Crystals that contain tellurium compared by density of states near the Fermi level and volume per atom

The table below lists the density of states near the Fermi level and volume per atom of 10 crystals that contain tellurium, as calculated with PBE+D3(BJ) in GPAW. Such calculations leave open whether all of these crystals are accessible in practice. Some of them exist only as theoretical structures.

\begin{tabular}{lrrr}
\hline
crystal & structure & DOS within 0.2 eV of the Fermi level (states/eV per atom) & volume per atom (Å³) \\
\hline
BeSiTeC & R3m & 0.194 & 15.99 \\
Re2Te2SeS & P3m1 & 0.767 & 20.29 \\
ReWTe2Se2 & P3m1 & 0.515 & 21.52 \\
ZrTiTe2Se2 & Pm & 0.316 & 24.54 \\
VPtTe4 & C2/m & 0.543 & 24.54 \\
In4Te3S3 & P2/m & 0.196 & 26.07 \\
VSnTe4 & P3m1 & 0.751 & 27.48 \\
SnTeSe & P-3m1 & 0.450 & 28.09 \\
LaSbTe4 & P-6m2 & 0.626 & 33.64 \\
CdPbTe2 & P-6m2 & 0.043 & 38.73 \\
\hline
\end{tabular}

At the upper end of the volume per atom values stands CdPbTe2, with 38.73 Å³. At the lower end stands BeSiTeC, with 15.99 Å³. No consistent relation between the density of states near the Fermi level and the volume per atom can be seen in these data. For BeSiTeC and In4Te3S3 the density of states near the Fermi level is nearly identical (0.194 states/eV per atom and 0.196 states/eV per atom), while the volume per atom differs noticeably (15.99 Å³ and 26.07 Å³).